Mean nearest-neighbour distance and bulk modulus in crystals that contain gallium, calculated values

The table lists 10 crystals that contain gallium. For each crystal it gives the mean nearest-neighbour distance and bulk modulus. All values were calculated with r2SCAN+D3(BJ) in the unnamed plane-wave code.

| crystal | structure | mean nearest-neighbour distance (Å) | bulk modulus (GPa) |
|---|---|---|---|
| GaGeTe3 | P-31m | 2.59 | 28 |
| Ga4TeSe2S | Cm | 2.44 | 30 |
| GaSe | R3m | 2.44 | 31 |
| GaS | R3m | 2.33 | 36 |
| La2AlGaO6 | C2/m | 2.01 | 198 |
| YSc2GaN4 | I4/mmm | 2.17 | 201 |
| YScGaN3 | P3m1 | 2.24 | 202 |
| AlGa2N3 | Cmc2_1 | 1.90 | 206 |
| Sc2GaN3 | Immm | 2.16 | 221 |
| Sc4AlGaN6 | C2/m | 2.13 | 225 |

Of all crystals here, Sc4AlGaN6 has the highest bulk modulus. Its value is 225 GPa. The lowest bulk modulus is that of GaGeTe3, at 28 GPa. The bulk modulus mostly falls as the mean nearest-neighbour distance grows. A few crystals may break this pattern. YScGaN3 and La2AlGaO6 go against this tendency. YScGaN3 has the larger mean nearest-neighbour distance, 2.24 Å against 2.01 Å. Yet its bulk modulus is higher, 202 GPa against 198 GPa. The mean bulk modulus is 211 GPa for the 5 crystals that contain nitrogen. It is 65 GPa for the others.